# Computed change in volume per atom, distance to the site's neighbours and gap between filled and empty levels for a set of point defects in crystals that contain zinc

The following table reports calculated change in volume per atom, distance to the site's neighbours and gap between filled and empty levels for 9 point defects in crystals that contain zinc, obtained with r2SCAN0 in the unnamed code.

```
crystal	crystal structure	defect	change in volume (%)	mean distance to neighbours (Å)	gap between filled and empty levels (eV)
ZnTe	P6_422	Cd-doped, cell of 24 atoms	1.6	2.8192	2.3
ZnGa2O4	spinel	Cd-doped, cell of 56 atoms	1.3	2.0986	5.6
Cu2ZnSnS4	I-4	Ru-doped, cell of 40 atoms	-0.1	2.3393	1.8
ZnGeAs2	I-42d	Pb-doped, cell of 40 atoms	1.7	2.6418	1.8
ZnSnO3	R-3	Ge-doped, cell of 40 atoms	2.2	2.2755	2.8
InGaZnO4	R3m	Fe-doped, cell of 49 atoms	0.3	1.9476	4.1
ZnS	P6_3mc	Hg-doped, cell of 32 atoms	1.7	2.4966	4.0
ZnCdSi2As4	I-4	Hg-doped, cell of 64 atoms	0.6	2.6160	2.6
ZnCu2SiTe4	I-42m	Hg-doped, cell of 32 atoms	1.2	2.7984	1.8
```

We find no evident connection between the change in volume per atom and the distance to the site's neighbours for this set of crystals. The change in volume per atom ranges from −0.1 % for Ru-doped Cu2ZnSnS4 to 2.2 % for Ge-doped ZnSnO3.